## Crystals that contain nitrogen: minimum optical phonon frequency, electron–phonon coupling constant and phonon-limited resistivity at 300 K

The table lists the minimum optical phonon frequency, electron–phonon coupling constant and phonon-limited resistivity at 300 K of 17 crystals that contain nitrogen, calculated with PBEsol in the unnamed plane-wave code.

| crystal | structure | min. optical phonon at Γ (cm⁻¹) | electron–phonon coupling λ | resistivity from phonons at 300 K (μΩ cm) |
|---|---|---|---|---|
| ZrNb2WN4 | P3m1 | 90.1 | 1.129 | 75.31 |
| ZrHf2TiN4 | P4mm | 114.9 | 0.939 | 20.10 |
| Zr2Nb2CN | P4mm | 99.0 | 0.777 | 53.71 |
| La3ScN | Pm-3m | 73.5 | 0.689 | 40.08 |
| Ti2TaC2N | P-3m1 | 153.8 | 0.539 | 15.34 |
| Ti3CN2 | Immm | 252.4 | 0.514 | 13.64 |
| HfTi2CN2 | I4mm | 166.8 | 0.488 | 18.29 |
| Zr2HfCN2 | I4/mmm | 158.9 | 0.484 | 12.43 |
| HfTiN | Pmn2_1 | 57.7 | 0.419 | 29.76 |
| Ta2V2CN | P3m1 | 75.8 | 0.369 | 22.10 |
| Nb5MoN6 | P-6m2 | 84.7 | 0.323 | 29.66 |
| TiTa2N3 | Amm2 | 130.7 | 0.311 | 29.19 |
| Ta2NbCN2 | Amm2 | 169.8 | 0.306 | 21.91 |
| Nb2WCN2 | P-6m2 | 136.2 | 0.239 | 35.99 |
| ZrNbN | P3m1 | 140.8 | 0.236 | 32.89 |
| Ti2SiN | R3m | 203.1 | 0.223 | 10.90 |
| TaNb3N4 | P-6m2 | 110.8 | 0.191 | 16.75 |

As a rule, the phonon-limited resistivity at 300 K is lower where the minimum optical phonon frequency is higher. Nb2WCN2 and Ta2V2CN run against the tendency. Nb2WCN2 has the higher minimum optical phonon frequency, 136.2 cm⁻¹ against 75.8 cm⁻¹, yet the higher phonon-limited resistivity at 300 K, 35.99 μΩ cm against 22.10 μΩ cm. Ti3CN2 has the highest minimum optical phonon frequency in the table (252.4 cm⁻¹), HfTiN the lowest minimum optical phonon frequency (57.7 cm⁻¹).